# Table of effective hole mass and effective electron mass for crystals that contain germanium

For 15 crystals that contain germanium, effective hole mass and effective electron mass were calculated with GLLB-SC using GPAW 26.7.0. The results are listed below. Geometries come from an earlier relaxation with r2SCAN+rVV10. Mean atomic mass is taken from the formula and is not an output of the calculations.

| crystal | structure | mean atomic mass (u) | hole mass (mₑ) | electron mass (mₑ) |
|---|---|---|---|---|
| GeO | P4/nmm | 44 | 1.839 | 0.3 |
| ScGeBi3S7 | P3m1 | 81 | 1.285 | 0.3 |
| Ge7SnSe8 | Cm | 79 | 1.251 | 0.3 |
| Ge2SeS | P2_1/c | 64 | 1.074 | 0.3 |
| Ge2TeSe | P2_1/m | 88 | 0.583 | 0.2 |
| Ge2TeSe | Pmc2_1 | 88 | 0.554 | 0.3 |
| GeSnSeS | Pm | 76 | 0.513 | 0.5 |
| ScGeBi3Se7 | P3m1 | 108 | 0.513 | 0.2 |
| Sc2Ge2S5 | P-3m1 | 44 | 0.456 | 0.4 |
| ScGeBi3Te7 | P3m1 | 136 | 0.321 | 0.2 |
| ScGe2BiTe5 | P3m1 | 115 | 0.251 | 0.3 |
| Ge2TeSe | Pmn2_1 | 88 | 0.248 | 0.3 |
| GeBi3SbTe7 | P3m1 | 143 | 0.176 | 0.2 |
| ScGe2SbTe5 | P3m1 | 106 | 0.166 | 0.7 |
| GeBiSbTe4 | C2/m | 131 | 0.135 | 0.1 |

GeO has the largest effective hole mass, 1.839 mₑ, and GeBiSbTe4 the smallest, 0.135 mₑ. Mean atomic mass generally runs against effective hole mass: crystals whose effective hole mass is larger mostly have a lower mean atomic mass. An exception: ScGeBi3S7 has an effective hole mass of 1.285 mₑ against 0.456 mₑ for Sc2Ge2S5, so the larger value, but a mean atomic mass of 81 u against 44 u, which is higher. Replacing one element by the next heavier one in its group lowers effective hole mass each time: ScGeBi3S7 1.285 mₑ, ScGeBi3Se7 0.513 mₑ, ScGeBi3Te7 0.321 mₑ.